Calculations with r2SCAN, carried out in VASP 6.6.1, provided the minimum direct gaps of the 16 crystals of three elements given in the table. The geometries were not relaxed in these calculations but had been optimized earlier with PBE. The mean atomic mass depends only on the chemical formula and is therefore not a result of the calculations.

\begin{tabular}{lrrr}
\hline
crystal & structure & mean atomic mass (u) & minimum direct gap (eV) \\
\hline
ScB3O6 & C2 & 17.34 & 5.06 \\
Sc4GaN5 & C2/m & 31.96 & 1.68 \\
LaScO3 & P3m1 & 46.37 & 4.08 \\
LuAlO3 & R3m & 49.99 & 4.32 \\
LuAlO3 & R3c & 49.99 & 5.96 \\
HfMoO5 & Pm & 50.63 & 1.18 \\
HfGeO4 & I4\_1/a & 52.52 & 4.67 \\
Ga3In5N8 & P-4 & 55.96 & 0.40 \\
HfSnO4 & P2\_1/c & 60.20 & 3.00 \\
Ga5As4P & R3m & 67.93 & 0.81 \\
In2PbO4 & Cc & 71.55 & 2.90 \\
In4Te3S & Cmmm & 109.27 & 0.34 \\
TaBiSe4 & I4\_1/a & 117.64 & 0.74 \\
NaBiTe2 & R-3m & 121.79 & 1.66 \\
Pb2SeS & Pmm2 & 131.36 & 0.76 \\
Pb5Te4Se & I4/mmm & 162.54 & 0.84 \\
\hline
\end{tabular}

Where the mean atomic mass is higher, the minimum direct gap is mostly smaller. Counter to this tendency, the minimum direct gap of NaBiTe2 (1.66 eV) is larger than that of Ga3In5N8 (0.40 eV), even though the mean atomic mass of NaBiTe2 is higher (121.79 u vs 55.96 u).